## Calculated band gaps of crystals that contain oxygen

The table lists band gaps for 6 crystals that contain oxygen, calculated with r2SCAN in VASP. All crystal structures had first been relaxed with PBE. Mean atomic mass comes from the formula, not from the calculations.

\begin{tabular}{lrrr}
\hline
crystal & structure & band gap (eV) & mean atomic mass (u) \\
\hline
NbWO4 & I-4m2 & 0.000 & 56.79 \\
Ca2LaNbO6 & P4/mmm & 0.000 & 40.80 \\
Cu6B2C3O3 & Pmm2 & 0.000 & 34.78 \\
Zr3HfO8 & P-4m2 & 4.643 & 48.35 \\
RbIO4 & F-43m & 2.959 & 46.06 \\
Si2GeSnO8 & Amm2 & 2.510 & 31.29 \\
\hline
\end{tabular}

No clear link between band gap and mean atomic mass appears here.